Screening of crystals that contain gallium: mean nearest-neighbour distance and density

The table below lists the mean nearest-neighbour distance and density of 8 crystals that contain gallium, calculated with SevenNet-0 in SevenNet 0.13.0. It should be added that the mean atomic mass follows from the formula alone and is not an outcome of the calculations.

| crystal | structure | mean nearest-neighbour distance (Å) | density (g/cm³) | mean atomic mass (u) |
|---|---|---|---|---|
| Eu3GaO | Pm-3m | 2.6879 | 7.350 | 108 |
| Zn2Al3GaO8 | R-3m | 1.9471 | 4.848 | 29 |
| ScGaB2N4 | P-42m | 1.7393 | 4.384 | 24 |
| V3Ga | Cmmm | 2.5286 | 6.640 | 56 |
| Al2Ga2AsP3 | Fmm2 | 2.3937 | 3.488 | 45 |
| YGa3Te4 | I422 | 2.8992 | 5.974 | 101 |
| VMnGaNi | F-43m | 2.5110 | 7.981 | 59 |
| Al2GaBAs3N | Amm2 | 2.0217 | 4.413 | 47 |

With a mean nearest-neighbour distance of 2.8992 Å, YGa3Te4 stands at the top of the set. ScGaB2N4 stands at the bottom, with 1.7393 Å. Crystals with a larger mean nearest-neighbour distance tend to have a higher mean atomic mass as well, although the trend is not without exceptions. An exception is V3Ga. Its mean nearest-neighbour distance (2.5286 Å) is larger than that of VMnGaNi (2.5110 Å), yet its mean atomic mass, 56 u, is lower than the 59 u of VMnGaNi.